Calculated gap between filled and empty levels, maximum shift of a host atom and maximum atomic spin moment of point defects in crystals that contain oxygen

Set out below are the gap between filled and empty levels, maximum shift of a host atom and maximum atomic spin moment of 17 point defects in crystals that contain oxygen. Every value was calculated with VASP 6.6.1, using PBEsol.

```
crystal     crystal structure                                                              defect  gap between filled and empty levels (eV)  max. shift of a host atom (Å)  max. spin moment of an atom (μB)
CrGaO3                    R3c                                 Ga-on-Cr antisite, cell of 40 atoms                                      1.48                          0.025                             2.823
LiCoO2                   R-3m                                        Li vacancy, cell of 27 atoms                                      0.00                          0.081                             0.125
Mg2TiO4                  Imma                                 Mg-on-Ti antisite, cell of 28 atoms                                      0.00                          0.115                             0.272
WO3                    P4/mmm  W vacancy, +2% biaxial strain in the (001) plane, cell of 31 atoms                                      0.00                          0.145                             0.657
ScAl3O6                 P-3m1                                        Sc vacancy, cell of 39 atoms                                      0.00                          0.153                             0.323
Ba2ScCuO4              P4/mmm                                        Cu vacancy, cell of 31 atoms                                      0.00                          0.165                             0.188
ScNbSi2O8               I-4m2                   Nb-on-Si antisite (site 1 of 2), cell of 36 atoms                                      0.07                          0.183                             0.242
CaSO4                    Cmcm                                         S vacancy, cell of 35 atoms                                      1.43                          0.236                             1.238
LiO                     P-62m                                   Li interstitial, cell of 37 atoms                                      0.00                          0.270                             0.170
Lu2TaNbO8                  P2                          Lu vacancy (site 1 of 2), cell of 23 atoms                                      0.00                          0.338                             0.463
La2SeO2                 P-3m1                                        La vacancy, cell of 29 atoms                                      0.00                          0.383                             0.134
AlGaIn2O6                  R3                          In vacancy (site 2 of 2), cell of 39 atoms                                      0.00                          0.412                             0.387
LuAl3O6                    R3                          Al vacancy (site 2 of 3), cell of 39 atoms                                      0.19                          0.461                             0.354
GaPbBO4                  Pnma                                        Ga vacancy, cell of 27 atoms                                      0.00                          0.495                             0.437
Ti4PbP6O24                R-3                          Ti vacancy (site 2 of 2), cell of 34 atoms                                      0.00                          0.548                             0.476
ScAl2GaO6                  Cm                          Al vacancy (site 1 of 2), cell of 29 atoms                                      0.21                          0.589                             0.615
MgV2O6                   C2/m                                  Mg-on-V antisite, cell of 27 atoms                                      1.00                          1.131                             0.399
```

Of the crystals in the table, the Mg-on-V antisite in MgV2O6 has the largest maximum shift of a host atom, at 1.131 Å, and the Ga-on-Cr antisite in CrGaO3 the smallest, at 0.025 Å. As far as these crystals are concerned, the maximum shift of a host atom and the maximum atomic spin moment seem to vary independently.